Each of the 9 crystals of space group I-4 that contain selenium in the table was calculated with LDA in VASP, and the rows give the resulting band gap, lattice parameter a and formation energy.

```
crystal     band gap (eV)  a (Å)  formation energy (eV/atom)
BeSeO4               4.16   4.60                     -1.6188
ZnAlGaSe4            1.88   5.45                     -0.7051
HfHg2Se4             0.96   5.72                     -0.4899
TiHg2Se4             0.43   5.66                     -0.4466
AlCu2BSe4            1.51   5.33                     -0.3653
ZnAg2SiSe4           0.75   5.81                     -0.3340
Cu2HgSnSe4           0.00   5.72                     -0.2490
Hg2GeSe4             0.24   5.63                     -0.2260
ZnAu2SiSe4           0.00   5.76                     -0.2112
```

In most pairs of crystals, the one with the higher formation energy has the smaller band gap. Compare AlCu2BSe4 with HfHg2Se4: although AlCu2BSe4 has the higher formation energy, -0.3653 eV/atom as opposed to -0.4899 eV/atom, its band gap (1.51 eV) is larger than that of HfHg2Se4 (0.96 eV). The highest formation energy in this set belongs to ZnAu2SiSe4 (-0.2112 eV/atom) and the lowest to BeSeO4 (-1.6188 eV/atom).